For 7 crystals of space group Fm-3m, the longitudinal speed of sound, shear modulus and mean nearest-neighbour distance were calculated with SevenNet-l3i5, using SevenNet, and are given in the following table.

| crystal | longitudinal speed of sound (km/s) | shear modulus (GPa) | mean nearest-neighbour distance (Å) |
|---|---|---|---|
| FeW3 | 4.5 | 63 | 2.707 |
| Cs2ReCl6 | 1.9 | 3 | 2.691 |
| Y6AlGaC2 | 5.5 | 44 | 2.643 |
| Ba2HfTiO6 | 6.4 | 95 | 2.201 |
| Sr2ZrTiO6 | 7.4 | 86 | 2.165 |
| SrTi2PbO6 | 6.7 | 93 | 2.142 |
| AlInFe6C2 | 6.6 | 70 | 2.062 |

The longitudinal speed of sound and the shear modulus tend to rise together across the table. The tendency does not hold for Sr2ZrTiO6 and Ba2HfTiO6. With a longitudinal speed of sound of 7.4 km/s, Sr2ZrTiO6 exceeds Ba2HfTiO6 (6.4 km/s), but the shear modulus of Sr2ZrTiO6, 86 GPa, is lower than that of Ba2HfTiO6, 95 GPa. The highest shear modulus in the table belongs to Ba2HfTiO6, with 95 GPa, and the lowest to Cs2ReCl6, with 3 GPa. The mean shear modulus is 91 GPa over the 3 crystals that contain oxygen and 45 GPa over the remaining ones.